Computed shear modulus and elastic constant C33 for crystals that contain hafnium

For 15 crystals that contain hafnium, the table reports the shear modulus and elastic constant C33 as calculated with PET-OMat-S in UPET.

```
crystal,structure,shear modulus (GPa),C33 (GPa)
SrHfBi6,P4/mmm,6.34,54
HfGe2Sn,P-4m2,6.57,72
Hf2Si2PI,P4mm,51.30,79
ZrHfAlAsTe2,P-4m2,53.09,108
Hf6Ga2W,P-62m,37.79,125
HfTaFe4,P6_3mc,65.12,233
MgHfOs2C4,P4mm,52.20,303
Hf4AlN3,P6_3/mmc,117.25,312
Hf2TaSiC2,P3m1,121.99,349
HfCr4C5,R-3m,128.71,357
Zr2Hf2CN3,R-3m,144.82,391
ZrHf2CN2,I4/mmm,157.72,495
Hf4NbN5,I4/mmm,128.70,500
Hf5C2N3,I4/mmm,160.11,504
Hf5CN4,I4/m,150.13,530
```

In most pairs of crystals, the one with the higher shear modulus also has the higher elastic constant C33. Compared with Hf4NbN5, Zr2Hf2CN3 has a higher shear modulus (144.82 GPa against 128.70 GPa) and still an elastic constant C33 that is lower (391 GPa against 500 GPa). The 6 crystals that contain nitrogen have a mean shear modulus of 143.12 GPa, the others a mean of 58.12 GPa.